## Crystals of space group P4/mmm: mean nearest-neighbour distance and formation energy

For 18 crystals of space group P4/mmm, the mean nearest-neighbour distance and formation energy were calculated at the PET-OMat-S level using UPET. The results are collected in the following table.

| crystal | mean nearest-neighbour distance (Å) | formation energy (eV/atom) |
|---|---|---|
| Al4GaIr5 | 2.613 | -0.8362 |
| Al6CoPtRu4 | 2.570 | -0.7098 |
| ZrVSe4 | 2.757 | -0.6716 |
| InPt5Si | 2.570 | -0.5409 |
| La2In8Rh | 3.103 | -0.4889 |
| MgVPBr | 2.598 | -0.3179 |
| GePb3Te4 | 3.146 | -0.2952 |
| Mn6PtRuN2 | 2.085 | -0.2805 |
| TaVRu2 | 2.626 | -0.2757 |
| MnFe2Pt9 | 2.752 | -0.2665 |
| Zn2TeSe | 2.784 | -0.2527 |
| AlFe2Co | 2.513 | -0.2087 |
| ZrCrRu2 | 2.683 | -0.1280 |
| Cr5AlSi4 | 2.509 | -0.0678 |
| Hf3Mn | 2.831 | -0.0521 |
| CoW | 2.641 | 0.0504 |
| Mn3Fe4Pt | 2.448 | 0.0665 |
| Fe2PdRu | 2.591 | 0.1307 |

- Knowing the mean nearest-neighbour distance of a crystal in this table says little about its formation energy.
- Split the table into the 4 crystals that contain iron and the rest. The mean formation energy is -0.0695 eV/atom for the first group and -0.3476 eV/atom for the second.
- With mean nearest-neighbour distance values of 2.626 Å and 2.591 Å, TaVRu2 and Fe2PdRu are almost equal in this respect. Their formation energies, -0.2757 eV/atom and 0.1307 eV/atom, differ clearly.